## Summary of mean nearest-neighbour distance and surface energy for films with (10-10) faces

For 10 films with (10-10) faces, the mean nearest-neighbour distance and surface energy were calculated with SevenNet-l3i5, using SevenNet, and are summarised in the table.

| crystal | crystal structure | film | mean nearest-neighbour distance (Å) | surface energy (J/m²) |
|---|---|---|---|---|
| KAgBr2(10-10) | P-3m1 | 14.7 Å | 2.963 | 0.07 |
| Sr(10-10) | hcp | 14.5 Å | 4.232 | 0.11 |
| CdTe(10-10) | wurtzite | 12.1 Å | 2.822 | 0.17 |
| CdS(10-10) | wurtzite | 3.6 Å | 2.472 | 0.24 |
| BaCa2F6(10-10) | P-3m1 | 14.0 Å | 2.339 | 0.49 |
| ScGa2InO6(10-10) | P-3m1 | 5.7 Å | 1.961 | 0.77 |
| Ti(10-10) | P6/mmm | 6.6 Å | 2.600 | 1.73 |
| Ti2GaC(10-10) | P6_3/mmc | 7.9 Å | 2.241 | 2.09 |
| Al5GaN6(10-10) | P31m | 9.4 Å | 1.858 | 2.22 |
| ScNbC2(10-10) | R-3m | 5.5 Å | 2.089 | 3.18 |

At the ends of the range of the surface energy stand ScNbC2(10-10) (3.18 J/m²) and KAgBr2(10-10) (0.07 J/m²). A higher surface energy mostly goes with a smaller mean nearest-neighbour distance. One departure from this is found for Ti(10-10) compared with BaCa2F6(10-10). The surface energy is higher for Ti(10-10) (1.73 J/m² against 0.49 J/m²), but the mean nearest-neighbour distance is larger (2.600 Å against 2.339 Å).